**Table of defect formation energy, outward shift of the neighbours and maximum shift of a host atom for point defects in crystals that contain tin**

Below, 10 point defects in crystals that contain tin are listed together with their defect formation energy, outward shift of the neighbours and maximum shift of a host atom. All values were obtained from calculations with MACE-MPA-0+D3(BJ) in MACE.

```
crystal     crystal structure                                                                                defect  defect formation energy (eV)  mean outward shift of neighbours (Å)  max. shift of a host atom (Å)
SiGeSn2O8                 I-4                                     Si-on-Sn antisite (4-fold site), cell of 24 atoms                        -0.765                                 -0.27                           0.38
GeSn2Se4S2                  –                     Ge-on-Sn antisite (next to 3 S and 3 Se), sheet, cell of 27 atoms                         0.748                                 -0.11                           0.14
HfSnSe2S2                P3m1  S vacancy (next to 3 Sn), −3.6% biaxial strain in the (0001) plane, cell of 23 atoms                         1.784                                 -0.02                           0.61
ZnCdSn2O6                  R3                                                          Cd vacancy, cell of 39 atoms                         4.503                                  0.02                           0.19
Sn2Se3S                  P3m1                                            Se vacancy (site 1 of 3), cell of 23 atoms                         1.420                                  0.05                           0.56
Ba3Ti2SnO9               Cmm2                                            Ba vacancy (site 2 of 2), cell of 29 atoms                         8.740                                  0.07                           0.13
TiPtSn           half-Heusler                                                   Pt-on-Ti antisite, cell of 24 atoms                         2.244                                  0.08                           0.08
MgZnSn2O6                  R3                                            Sn vacancy (site 2 of 2), cell of 39 atoms                        10.314                                  0.17                           0.29
SiSnC2                   P3m1                                     Sn-on-Si antisite (site 1 of 2), cell of 32 atoms                         1.532                                  0.17                           0.18
CdSnO3                    R32                                                          Sn vacancy, cell of 29 atoms                        10.036                                  0.20                           0.25
```

Among the crystals listed, the Sn vacancy in MgZnSn2O6 has the highest defect formation energy, at 10.314 eV, and the Si-on-Sn antisite in SiGeSn2O8 the lowest, at -0.765 eV. A general tendency is observed for the defect formation energy and the outward shift of the neighbours to rise together. The tendency is not followed by the Cd vacancy in ZnCdSn2O6 and the Sn-on-Si antisite in SiSnC2. Although the defect formation energy of the Cd vacancy in ZnCdSn2O6 is higher (4.503 eV against 1.532 eV), its outward shift of the neighbours is smaller than that of the Sn-on-Si antisite in SiSnC2 (0.02 Å against 0.17 Å).

The defects are neutral, and their energies refer to atoms exchanged with the pure elements.